Calculated densities of states near the Fermi level of crystals that contain zirconium

Below are densities of states near the Fermi level for 19 crystals that contain zirconium. These are calculated values, obtained with WC in Quantum ESPRESSO. The geometries used here come from a prior PBEsol relaxation. The mean atomic mass is not a calculated result. It follows from the formula. Calculations of this kind do not show whether all of these crystals can be made. Some exist only on paper.

| crystal | DOS within 0.2 eV of the Fermi level (states/eV per atom) | mean atomic mass (u) |
|---|---|---|
| Zr3Nb3Ga2 (Pmm2) | 1.27 | 86.5 |
| Zr2Ni (I4/mcm) | 1.01 | 80.4 |
| ZrNbO4 (P-4m2) | 0.63 | 41.4 |
| ZrTi2PdSi4 (Pm) | 0.61 | 50.7 |
| ZrTi2CoSi4 (Pm) | 0.59 | 44.8 |
| ZrTi2NiSi4 (Pm) | 0.58 | 44.7 |
| ZrTi2PtSi4 (Pm) | 0.58 | 61.8 |
| ZrTi3Si4 (Pmmm) | 0.58 | 43.4 |
| ZrNbSi2 (Pmmm) | 0.57 | 60.1 |
| ZrTaGe2 (Pmm2) | 0.48 | 104.4 |
| Zr3Al2MoN2 (P3m1) | 0.38 | 56.5 |
| ZrTiN2 (Pmmn) | 0.37 | 41.8 |
| ZrN (rock salt) | 0.33 | 52.6 |
| ZrMoN2 (P-3m1) | 0.31 | 53.8 |
| ZrN (NiAs type) | 0.30 | 52.6 |
| ZrWN2 (P-3m1) | 0.28 | 75.8 |
| ZrTi2WC4 (R-3m) | 0.28 | 52.4 |
| ZrPdSi2 (Pmn2_1) | 0.27 | 63.5 |
| Zr2Hf2CN3 (Imm2) | 0.27 | 74.2 |

In this table the mean atomic mass and the density of states near the Fermi level show no clear relation. The 3 crystals that contain niobium have a mean density of states near the Fermi level of 0.82 states/eV per atom. The others have a mean of 0.45 states/eV per atom. Consider ZrTi2NiSi4 0.58 states/eV per atom, ZrTi2PdSi4 0.61 states/eV per atom, ZrTi2PtSi4 0.58 states/eV per atom. Only one element differs, moving down a group, but the density of states near the Fermi level goes up and down.